VASP 6.6.1 calculations at the r2SCAN level gave the minimum direct gap and formation energy of 14 crystals that contain zinc shown in the table.

| crystal | structure | minimum direct gap (eV) | formation energy (eV/atom) |
|---|---|---|---|
| MgZn3F8 | Immm | 4.948 | −2.92 |
| LiZnF3 | Pnma | 4.857 | −2.82 |
| Zn2AlGa3O8 | R-3m | 3.639 | −2.26 |
| MgZnO2 | Cmmm | 2.602 | −2.27 |
| MgZn4O5 | C2/m | 2.391 | −1.85 |
| ZnSe | zinc blende | 1.873 | −0.85 |
| ZnPb3Se2S2 | P3m1 | 1.868 | −0.55 |
| Zn3PbTe4 | P-43m | 1.425 | −0.40 |
| Zn2HgS3 | Imm2 | 1.386 | −0.71 |
| Mg2ZnHgO4 | Amm2 | 1.036 | −1.87 |
| Zn3HgTe2Se2 | Pm | 0.672 | −0.56 |
| ZnAg2SnS4 | Ama2 | 0.458 | −0.47 |
| NaZnAs | half-Heusler | 0.362 | −0.41 |
| BaZn2AsP | P4mm | 0.344 | −0.71 |

The minimum direct gap and the formation energy tend to change in opposite directions: crystals with a larger minimum direct gap mostly have a lower formation energy. One exception is Zn3PbTe4. Its minimum direct gap is larger than that of BaZn2AsP (1.425 eV against 0.344 eV), but its formation energy, −0.40 eV/atom, is higher than that of BaZn2AsP, −0.71 eV/atom. The largest minimum direct gap in the table is that of MgZn3F8, 4.948 eV, and the smallest is that of BaZn2AsP, 0.344 eV.